**Crystals of space group Immm that contain nitrogen: density and mean nearest-neighbour distance**

The table below lists the density and mean nearest-neighbour distance of 9 crystals of space group Immm that contain nitrogen, calculated with SevenNet-l3i5 in SevenNet. The mean atomic mass requires no calculation beyond the formula itself.

```
crystal   mean atomic mass (u)  density (g/cm³)  mean nearest-neighbour distance (Å)
In3As2N                     85             6.92                               2.5703
In3P2N                      70             6.25                               2.5263
YIn2N3                      60             7.31                               2.3427
Sc2InN3                     41             5.65                               2.2684
Hf3Ti2N5                    70            10.61                               2.2129
Ti2WN3                      54             9.04                               2.1151
Ta2CrN3                     76            12.34                               2.1112
V2CrN3                      33             6.20                               2.0442
Al2BN3                      18             3.99                               1.8782
```

As a rule, though not without exceptions, a higher mean atomic mass goes together with a higher density in this table. Compare In3As2N with Hf3Ti2N5. The mean atomic mass is 85 u for In3As2N and 70 u for Hf3Ti2N5, so it is higher for In3As2N, yet the density of In3As2N, 6.92 g/cm³, is lower than the 10.61 g/cm³ of Hf3Ti2N5. The comparison is explained by the volumes per atom. Those of In3As2N and Hf3Ti2N5 are 20.33 Å³ and 10.97 Å³, respectively, so the greater room taken by the atoms of In3As2N gives it the lower density even though they are heavier, density being mass per atom over volume per atom. At the upper end of the density values is Ta2CrN3 with 12.34 g/cm³. At the lower end is Al2BN3 with 3.99 g/cm³.